# Mean nearest-neighbour distance and band gap of crystals that contain indium

This data set holds 11 crystals that contain indium with their mean nearest-neighbour distance and band gap, all calculated with RPBE using GPAW 26.7.0.

| crystal | structure | mean nearest-neighbour distance (Å) | band gap (eV) |
|---|---|---|---|
| Al2InSbAs2 | I-4m2 | 2.5932 | 0.52 |
| Al2InP3 | P3m1 | 2.4250 | 1.49 |
| AlInO3 | R3c | 1.9685 | 2.28 |
| In2SbAs | P3m1 | 2.7558 | 0.00 |
| LaIn3 | Cu3Au type | 3.4225 | 0.00 |
| Al2InSbP2 | I-4m2 | 2.5145 | 0.90 |
| GaInN2 | R-3m | 2.2313 | 0.38 |
| Ga2InN3 | Imm2 | 2.0323 | 0.47 |
| InAg2Au | P3m1 | 2.9739 | 0.00 |
| In2Ge2O7 | Fd-3m | 1.9896 | 0.95 |
| AlInP2 | P-4m2 | 2.4611 | 1.55 |

Where the band gap was larger, the mean nearest-neighbour distance was mostly smaller. Al2InSbP2 and GaInN2 did not fit this. The band gap of Al2InSbP2 was larger (0.90 eV against 0.38 eV), but its mean nearest-neighbour distance, 2.5145 Å, was larger than the 2.2313 Å of GaInN2. Another exception was found for AlInP2, which had a larger band gap than Ga2InN3 (1.55 eV and 0.47 eV) but a mean nearest-neighbour distance that was larger (2.4611 Å and 2.0323 Å). Averaged over the 5 crystals that contain aluminium, the band gap was 1.35 eV. For the remaining crystals the mean was 0.30 eV.